We calculated the minimum direct gaps of 14 crystals of space group P-6m2 that contain oxygen with LDA, running the calculations in GPAW 26.7.0. The table gathers the results. Before these calculations, the crystal structures had been relaxed with a different method, r2SCAN. One column needs no calculation at all: the mean atomic mass comes straight from the formula.

| crystal | mean atomic mass (u) | minimum direct gap (eV) |
|---|---|---|
| Sc2ZnGeO6 | 32.39 | 0.35 |
| CsCdHCO3 | 43.76 | 0.44 |
| KCdGeO3F | 41.59 | 0.76 |
| RbCdHCO3 | 36.98 | 0.78 |
| K2SnPbO4 | 58.51 | 1.09 |
| KCdHCO3 | 30.36 | 1.13 |
| CdAgHCO3 | 40.19 | 1.88 |
| MgZnO2 | 30.42 | 1.96 |
| KSrGeO3F | 38.05 | 2.64 |
| BaSrO2 | 64.24 | 2.77 |
| LuSc2AlO6 | 38.79 | 3.50 |
| La2YAlO6 | 48.97 | 3.60 |
| KSrCO3F | 29.39 | 3.87 |
| KCaCO3F | 22.60 | 4.10 |

Start by finding the ends of the range. KCaCO3F has the largest minimum direct gap in the table, 4.10 eV, and Sc2ZnGeO6 has the smallest minimum direct gap, 0.35 eV. Plotting mean atomic mass against minimum direct gap for these crystals would give no clear trend. In KCdHCO3 1.13 eV, RbCdHCO3 0.78 eV, CsCdHCO3 0.44 eV, a single element is replaced by the next one down its group each time, and the minimum direct gap goes down with each replacement.